Each of the 12 point defects in crystals that contain aluminium in the table has its change in volume per atom and distance to the site's neighbours listed, as calculated with SevenNet-0 in SevenNet 0.13.0.

| crystal | crystal structure | defect | change in volume (%) | mean distance to neighbours (Å) |
|---|---|---|---|---|
| LaAlO3 | R-3c | Ge-doped, cell of 40 atoms | 0.85 | 1.91 |
| Al2O3 | R-3c | Ni-doped, cell of 70 atoms | 0.58 | 2.04 |
| V2AlC | P6_3/mmc | 12.5% Cl | 1.44 | 2.16 |
| AlInO3 | R3c | Zn-doped, cell of 40 atoms | −0.76 | 2.19 |
| Al2B3P5 | R3m | Zn-doped, cell of 30 atoms | −0.40 | 2.28 |
| AlGaO3 | C2/m | 5.56% Cl | 5.30 | 2.43 |
| Ga3AlAs4 | Pm | 8.33% Zn | 0.04 | 2.49 |
| AlRu | CsCl type | Re-doped, cell of 32 atoms | 0.30 | 2.58 |
| AlFe3 | Fm-3m | 25% Sn | 4.89 | 2.64 |
| Li3Al2Pd3 | Pmm2 | Fe-doped, cell of 32 atoms | −0.69 | 2.69 |
| AlGaSbAs | R3m | Te-doped, cell of 28 atoms | 2.26 | 2.76 |
| Al3Ga | Cmmm | Hg-doped, cell of 32 atoms | 1.61 | 2.97 |

In this table, the distance to the site's neighbours and the change in volume per atom are not related in any clear way. Averaged over the 4 crystals that contain oxygen, the distance to the site's neighbours is 2.14 Å, against 2.57 Å for the rest. Of all entries, Hg-doped Al3Ga has the largest distance to the site's neighbours (2.97 Å) and Ge-doped LaAlO3 the smallest distance to the site's neighbours (1.91 Å).